Table of density and volume per atom for crystals that contain chlorine

We have now calculated the density and volume per atom for 8 crystals that contain chlorine, using PBE in the unnamed code, and the results are collected in the table. The mean atomic mass is given by the formula of each crystal and is not an output of the calculations.

| crystal | mean atomic mass (u) | density (g/cm³) | volume per atom (Å³) |
|---|---|---|---|
| ScCl3 (ReO3 type) | 37.8 | 2.026 | 31.0 |
| Li4Cl (P-62m) | 12.6 | 0.765 | 27.4 |
| GeCl2 (P6mm) | 47.8 | 3.052 | 26.0 |
| Si5Cl (P4/mmm) | 29.3 | 2.254 | 21.6 |
| KBeCl3 (P4/mbm) | 30.9 | 2.494 | 20.6 |
| AuCl (CsCl type) | 116.2 | 9.629 | 20.0 |
| Pd2Cl (I4/mmm) | 82.8 | 7.463 | 18.4 |
| CoCl (CsCl type) | 47.2 | 5.419 | 14.5 |

On the whole, the volume per atom goes down as the density goes up, although some crystals may not fit the trend. A case that breaks the pattern is AuCl next to CoCl. Its density is higher, 9.629 g/cm³ compared with 5.419 g/cm³, and still its volume per atom is larger, 20.0 Å³ compared with 14.5 Å³.

Although the atoms of AuCl take up more room than those of CoCl, AuCl is denser. Its mean atomic mass of 116.2 u, compared with 47.2 u for CoCl, more than makes up for the larger volume, and that is the whole explanation. Of the crystals in the table, ScCl3 has the largest volume per atom, at 31.0 Å³, and CoCl the smallest, at 14.5 Å³. PBE usually gives volumes slightly larger than measured, and so densities that are slightly too low.